## Crystals of space group Cm that contain sulfur: calculated band gaps

Below we give the band gaps for 8 crystals of space group Cm that contain sulfur, as calculated with TASK in GPAW 26.7.0. A preceding relaxation with PBEsol provides the crystal structures used here. Unlike the other columns, the mean atomic mass is not a calculated result. It follows from the formula alone.

```
crystal,mean atomic mass (u),band gap (eV)
Au2HgSiTe3S,129.7,0.62
Ag2HgSiTe3S,107.4,1.00
Cu2HgSiTe3S,96.3,0.48
ZnPbS2,84.2,1.96
Li2HgSiTe3S,82.2,1.58
Zn4TeS3,60.7,2.34
Mg2ZnHgS4,55.4,2.86
Mg4TeS3,40.1,4.13
```

The largest band gap belongs to Mg4TeS3 (4.13 eV) and the smallest band gap to Cu2HgSiTe3S (0.48 eV). A higher mean atomic mass mostly goes with a smaller band gap in this set. One exception is Au2HgSiTe3S: its mean atomic mass is higher than that of Cu2HgSiTe3S (129.7 u against 96.3 u), yet its band gap is larger (0.62 eV against 0.48 eV). We split the table into the 4 crystals that contain silicon and the others. Their mean band gap is 0.92 eV and 2.82 eV, respectively. In the series Cu2HgSiTe3S 0.48 eV, Ag2HgSiTe3S 1.00 eV, Au2HgSiTe3S 0.62 eV, one element moves down its group of the periodic table, and the band gap changes direction along the way.